Crystals of space group R-3m: calculated volume per atom, band gap and basal-plane lattice thermal conductivity at 300 K

The following table summarises volume per atom, band gap and basal-plane lattice thermal conductivity at 300 K for 10 crystals of space group R-3m. The values were computed in VASP 6.6.1 at the PBEsol level.

| crystal | volume per atom (Å³) | band gap (eV) | basal-plane lattice thermal conductivity at 300 K (W/(m K)) |
|---|---|---|---|
| NaBiTe2 | 32.07 | 1.02 | 1.5 |
| KBiTe2 | 36.06 | 1.08 | 2.1 |
| ZnSiN2 | 8.56 | 2.23 | 16.1 |
| Mg3Cd2O5 | 10.82 | 1.73 | 8.7 |
| CsScSe2 | 28.18 | 1.15 | 2.9 |
| KTlO2 | 15.63 | 0.94 | 5.3 |
| Mg3ZnS4 | 16.97 | 1.69 | 2.7 |
| Ba2AgClO2 | 25.14 | 2.71 | 3.3 |
| BAs | 13.80 | 0.15 | 226.8 |
| NaAlO2 | 9.49 | 4.90 | 26.3 |

- The basal-plane lattice thermal conductivity at 300 K is highest for BAs, with 226.8 W/(m K), and lowest for NaBiTe2, with 1.5 W/(m K).
- On the whole, the basal-plane lattice thermal conductivity at 300 K is lower where the volume per atom is larger, although the tendency is not strict.
- One departure from this is found for BAs compared with ZnSiN2. The volume per atom is larger for BAs (13.80 Å³ against 8.56 Å³), but the basal-plane lattice thermal conductivity at 300 K is higher (226.8 W/(m K) against 16.1 W/(m K)).

Band gaps from PBEsol usually fall below the measured values.